### Calculated change in volume per atom and density of states near the Fermi level of point defects in crystals that contain carbon

Listed below are the change in volume per atom and density of states near the Fermi level of 15 point defects in crystals that contain carbon. All values were obtained from calculations with PBEsol in VASP.

| crystal | crystal structure | defect | change in volume (%) | DOS within 0.4 eV of the Fermi level (states/eV per atom) |
|---|---|---|---|---|
| TiTaAlC | P-3m1 | 12.5% Nb | 0.100 | 0.3 |
| Mg2Ag2CO | R3m | P-doped, −0.8% biaxial strain in the (0001) plane, cell of 24 atoms | 2.372 | 0.3 |
| SnGeSiC | P6_3mc | Ga-doped, cell of 32 atoms | -0.167 | 0.1 |
| Ti5Al2C3 | R-3m | 25% Pb | 2.374 | 0.3 |
| Ti4CN | Cmmm | Mo-doped, cell of 24 atoms | -0.343 | 0.5 |
| HfTaC2 | Cm | 8.33% N | -0.376 | 0.3 |
| CdSiTeC | P3m1 | Al-doped, cell of 36 atoms | 0.214 | 0.3 |
| ZrWC2 | P-6m2 | 25% Hf | -0.411 | 0.6 |
| TaSiC2 | P3m1 | 12.5% V | -1.511 | 0.3 |
| TaNbC2 | R-3m | N-doped, cell of 28 atoms | -0.207 | 0.3 |
| Ti2CO | R-3m | 7.14% Hf | 1.782 | 0.4 |
| LiCdC12 | P6/mmm | Pb-doped, cell of 56 atoms | -3.572 | 0.2 |
| TiTa2NbC4 | P2/m | 25% B | 2.087 | 0.3 |
| Si2GeC | P3m1 | 25% B | 2.402 | 0.2 |
| Zr3Ti3C2N4 | Pmm2 | 8.33% Hf | -0.205 | 0.3 |

The largest change in volume per atom in the table is found for Si2GeC with 25% B (2.402 %), the smallest for Pb-doped LiCdC12 (-3.572 %). In this set of crystals, the change in volume per atom shows no clear dependence on the density of states near the Fermi level.